Crystals that contain oxygen: calculated volume per atom and density

Calculated values of the volume per atom and density are reported for 10 crystals that contain oxygen. UPET was used throughout, with PET-MAD-S 1.6 as the method. The mean atomic mass is included for reference and is derived from the chemical formula rather than from the calculations.

| crystal | structure | volume per atom (Å³) | density (g/cm³) | mean atomic mass (u) |
|---|---|---|---|---|
| Hg2O | Pn-3m | 22.5 | 10.268 | 139 |
| Zr3Hf2O10 | R-3m | 10.9 | 8.059 | 53 |
| Cd2SnO4 | Pbam | 12.7 | 7.623 | 58 |
| Ba2PbO4 | I4/mmm | 17.9 | 7.251 | 78 |
| Si2GeSnO8 | Cmm2 | 9.2 | 5.657 | 31 |
| Zn4TeO7 | F-43m | 13.1 | 5.281 | 42 |
| KSrZrNbO6 | P4/nmm | 13.6 | 4.974 | 41 |
| CaMoO4 | I4_1/a | 13.0 | 4.263 | 33 |
| Al2O3 | I4/mmm | 11.8 | 2.859 | 20 |
| GeO2 | P6_3/mmc | 20.6 | 2.808 | 35 |

In most cases, the mean atomic mass is higher where the density is higher. Contrary to this tendency, Zr3Hf2O10 has a higher density than Ba2PbO4 (8.059 g/cm³ against 7.251 g/cm³), while its mean atomic mass is lower (53 u against 78 u). The lower density of Ba2PbO4 compared with Zr3Hf2O10 arises entirely from the larger volume per atom of Ba2PbO4, 17.9 Å³ against 10.9 Å³. The heavier atoms of Ba2PbO4 are outweighed by this difference in volume, as the density equals the mean atomic mass over the volume per atom. Another deviation is observed for Si2GeSnO8, whose density is higher than that of KSrZrNbO6 (5.657 g/cm³ versus 4.974 g/cm³). Nevertheless, the mean atomic mass obtained for Si2GeSnO8, 31 u, is lower than the 41 u found for KSrZrNbO6. Despite its heavier atoms, KSrZrNbO6 is less dense than Si2GeSnO8 because its atoms take up more room, with a volume per atom of 13.6 Å³ against 9.2 Å³. As the density is the mean atomic mass divided by the volume per atom, this fully accounts for the result. The highest density in the table is found for Hg2O (10.268 g/cm³), and the lowest for GeO2 (2.808 g/cm³).